## A table of maximum atomic spin moment and mean nearest-neighbour distance for single layers

This table covers 8 single layers. The maximum atomic spin moment and mean nearest-neighbour distance shown for each were computed with PBE+D3(BJ), and the runs were done in GPAW 26.7.0.

\begin{tabular}{lrr}
\hline
crystal & max. spin moment of an atom (μB) & mean nearest-neighbour distance (Å) \\
\hline
MnZnPCl & 4.136 & 2.357 \\
VCl3 & 1.791 & 2.374 \\
Fe2AsCl & 2.344 & 2.436 \\
ScCuAsCl & 0.251 & 2.476 \\
Hf2VSe2S4 & 1.091 & 2.487 \\
ZrVAs2Cl2 & 1.029 & 2.501 \\
VPtTe2Se2 & 0.952 & 2.521 \\
LaCeTe6 & 0.469 & 3.160 \\
\hline
\end{tabular}

The mean nearest-neighbour distance spans from 2.357 Å for MnZnPCl to 3.160 Å for LaCeTe6. Crystals with a larger maximum atomic spin moment mostly have a smaller mean nearest-neighbour distance, though the trend is not strict. Compare ZrVAs2Cl2 and ScCuAsCl. The maximum atomic spin moment is larger for ZrVAs2Cl2 (1.029 μB against 0.251 μB), but the mean nearest-neighbour distance of ZrVAs2Cl2 is larger (2.501 Å against 2.476 Å), contrary to the trend.